## Calculated net spin moment per atom and band gap on the k-point mesh for crystals that contain manganese

In this example, VASP 6.6.1 and r2SCAN were used to calculate the net spin moment per atom and band gap on the k-point mesh for 11 crystals that contain manganese, and the results are collected in the table below. Before these calculations, the crystal structures had been relaxed with PBE+U. Zero stands for any gap under 0.1 eV. The column with the mean atomic mass is worked out from the formula and is not an output of the calculations.

```json
[
  {"crystal": "CsMnTlO2 (C2/m)", "net moment per atom (μB)": 0.00, "mean atomic mass (u)": 85, "gap on the k-point mesh (eV)": 1.5},
  {"crystal": "Cs2MnO2 (Ibam)", "net moment per atom (μB)": 0.00, "mean atomic mass (u)": 71, "gap on the k-point mesh (eV)": 1.0},
  {"crystal": "Rb2KMnO3 (C2/m)", "net moment per atom (μB)": 0.00, "mean atomic mass (u)": 45, "gap on the k-point mesh (eV)": 0.8},
  {"crystal": "LiMnSiO4 (P2_12_12_1)", "net moment per atom (μB)": 0.57, "mean atomic mass (u)": 22, "gap on the k-point mesh (eV)": 0.7},
  {"crystal": "CsRb3MnO4 (P-1)", "net moment per atom (μB)": 0.33, "mean atomic mass (u)": 56, "gap on the k-point mesh (eV)": 0.7},
  {"crystal": "Mn4GaInO7 (P6_3/mmc)", "net moment per atom (μB)": 0.00, "mean atomic mass (u)": 40, "gap on the k-point mesh (eV)": 0.0},
  {"crystal": "Mn3Fe4HgO12 (C2/m)", "net moment per atom (μB)": 0.22, "mean atomic mass (u)": 39, "gap on the k-point mesh (eV)": 0.0},
  {"crystal": "Ti2MnAgF10 (Fddd)", "net moment per atom (μB)": 0.29, "mean atomic mass (u)": 32, "gap on the k-point mesh (eV)": 0.0},
  {"crystal": "K3Mn6O13 (C2/m)", "net moment per atom (μB)": 0.86, "mean atomic mass (u)": 30, "gap on the k-point mesh (eV)": 0.0},
  {"crystal": "NaMn3Fe2O8 (R3m)", "net moment per atom (μB)": 0.85, "mean atomic mass (u)": 31, "gap on the k-point mesh (eV)": 0.0},
  {"crystal": "Cs2MnCoF6 (P4/mmm)", "net moment per atom (μB)": 0.20, "mean atomic mass (u)": 49, "gap on the k-point mesh (eV)": 0.0}
]
```

Next, compare mean atomic mass and net spin moment per atom. In this table, a higher mean atomic mass usually goes along with a smaller net spin moment per atom. Exceptions do occur, such as CsRb3MnO4 compared with Mn4GaInO7. With 56 u against 40 u, CsRb3MnO4 has the higher mean atomic mass, but its net spin moment per atom (0.33 μB) is larger than that of Mn4GaInO7 (0.00 μB).